Density, shear modulus and bulk modulus across crystals of four elements

This table covers 11 crystals of four elements and gives density, shear modulus and bulk modulus for each. The values come from SevenNet-l3i5 calculations run in SevenNet 0.13.0.

| crystal | structure | density (g/cm³) | shear modulus (GPa) | bulk modulus (GPa) |
|---|---|---|---|---|
| Mg4ZnCdO6 | Cm | 4.0 | 40 | 110.94 |
| CsLiWO4 | F-43m | 4.0 | 11 | 31.23 |
| ScAlGaN3 | Cm | 4.1 | 69 | 162.49 |
| ScAlCu2O4 | C2/m | 4.7 | 54 | 147.79 |
| LaGa3B4O12 | R32 | 4.7 | 53 | 163.21 |
| AlFe4GeO8 | F-43m | 4.9 | 43 | 148.21 |
| ScGaCuO4 | R3m | 5.0 | 44 | 164.65 |
| Zn5Te2Se2S | R3m | 5.1 | 19 | 52.29 |
| SrTi2PbO6 | Pmm2 | 5.8 | 36 | 52.69 |
| Ni2Cu3AgSn2 | Pm | 9.2 | 25 | 118.34 |
| ZrHf3Ni7Ge6 | R-3m | 10.1 | 59 | 165.85 |

Sort the rows by bulk modulus, and the shear modulus mostly rises along with it. ScGaCuO4 and ScAlGaN3 go against this. ScGaCuO4 has the higher bulk modulus (164.65 GPa against 162.49 GPa) but the lower shear modulus (44 GPa against 69 GPa). Averaged over the 3 crystals that contain scandium, the shear modulus is 56 GPa. Over all other crystals it is 36 GPa.